Calculations with PBEsol in Quantum ESPRESSO give the lattice parameter a and c-axis Drude plasma energy of the 9 crystals of space group P-3m1 that contain nitrogen listed in the table below.

| crystal | a (Å) | c-axis Drude plasma energy (eV) |
|---|---|---|
| ZrHf2CN2 | 3.22 | 6.91 |
| Zr2HfN3 | 3.20 | 7.97 |
| Hf2NbCN2 | 3.19 | 5.64 |
| Sc2HfN3 | 3.16 | 4.81 |
| Hf2TiCN2 | 3.16 | 5.58 |
| HfTi2C2N | 3.10 | 4.87 |
| Ti2RuC2N | 3.08 | 4.41 |
| Ti2TaC2N | 3.06 | 6.09 |
| TaNbN2 | 2.95 | 4.18 |

Of all the crystals in the table, Zr2HfN3 has the highest c-axis Drude plasma energy, 7.97 eV, and TaNbN2 the lowest, 4.18 eV. As a broad tendency, the crystals with the larger lattice parameter a are also those with the higher c-axis Drude plasma energy, but the tendency admits exceptions. One departure from the rule is found in Sc2HfN3, whose lattice parameter a of 3.16 Å is larger than the 3.06 Å of Ti2TaC2N, while its c-axis Drude plasma energy of 4.81 eV is lower than the 6.09 eV of Ti2TaC2N.